The table below lists the density of states near the Fermi level and work function of 14 films that contain tungsten, as calculated with PBE in Quantum ESPRESSO 7.5. The calculations use structures that had previously been relaxed with PBEsol.

\begin{tabular}{lrrrr}
\hline
crystal & crystal structure & film & DOS within 0.2 eV of the Fermi level (states/eV per atom) & work function (eV) \\
\hline
RuW2Mo(010) & – & 9 Å, Ru at the surface & 1.1 & 4.741 \\
WMo(100) & Cmmm & 11.0 Å & 0.9 & 4.025 \\
Re2W5(110) & C2/m & 12.9 Å & 0.9 & 4.657 \\
TaNbW2Mo2(010) & Amm2 & 9.0 Å & 0.8 & 4.597 \\
WMo2(001) & Fmmm & 20.0 Å & 0.7 & 4.521 \\
NbW2Mo(010) & – & 9 Å, Nb at the surface & 0.7 & 4.625 \\
TaW2Mo(010) & – & 9 Å, Ta at the surface & 0.7 & 4.758 \\
NbWMo2(001) & – & 10 Å, Nb at the surface & 0.7 & 3.618 \\
NbWSi4(100) & Cmmm & 9.1 Å & 0.6 & 4.151 \\
Ta2WPN2(10-10) & – & 9 Å, P at the surface & 0.6 & 4.806 \\
TaW2(001) & Fmmm & 20.2 Å & 0.5 & 4.774 \\
Ta2WCN2(10-10) & – & 9 Å, C at the surface & 0.5 & 4.634 \\
WN(11-20) & WC type & 10.0 Å & 0.5 & 4.439 \\
Ta2WN3(10-10) & – & 9 Å, N at the surface & 0.4 & 4.590 \\
\hline
\end{tabular}

No crystal in the table exceeds Ta2WPN2(10-10) in work function, which reaches 4.806 eV there, and none falls below NbWMo2(001), at 3.618 eV. Ordering the crystals by density of states near the Fermi level does not bring any evident order to their work function. Among the crystals listed, 4 contain niobium. Their work function averages 4.248 eV, compared with 4.595 eV for the others.